Mean nearest-neighbour distance and maximum zone-centre phonon frequency without LO shift for crystals of space group Ima2

Calculated values of mean nearest-neighbour distance and maximum zone-centre phonon frequency without LO shift follow for 13 crystals of space group Ima2. Method: MACE-MPA-0. Program: MACE.

| crystal | mean nearest-neighbour distance (Å) | max. phonon at Γ, no LO shift (cm⁻¹) |
|---|---|---|
| FePdB | 2.2069 | 418.5 |
| Ca2In2O5 | 2.1448 | 612.2 |
| ZrWSi | 2.6334 | 266.6 |
| ZrTaSi | 2.6888 | 290.0 |
| MgZn2GeO4 | 2.0060 | 523.0 |
| HfTaSi | 2.6695 | 303.9 |
| FePtB | 2.1715 | 433.2 |
| Na3AlSeC | 2.4443 | 622.8 |
| MgSnAs2 | 2.5900 | 293.1 |
| MgZn2HgO4 | 2.0108 | 548.5 |
| TiSiO4 | 1.6903 | 1072.0 |
| Ta2NbN3 | 2.0643 | 553.8 |
| TiTaSi | 2.5978 | 342.7 |

Broadly, as the maximum zone-centre phonon frequency without LO shift rises here, the mean nearest-neighbour distance falls. One exception: Na3AlSeC has a higher maximum zone-centre phonon frequency without LO shift than MgZn2GeO4, 622.8 cm⁻¹ against 523.0 cm⁻¹, but a larger mean nearest-neighbour distance, 2.4443 Å against 2.0060 Å. In the series TiTaSi 2.5978 Å, ZrTaSi 2.6888 Å, HfTaSi 2.6695 Å, one element moves down a group, but the mean nearest-neighbour distance does not change in one direction throughout.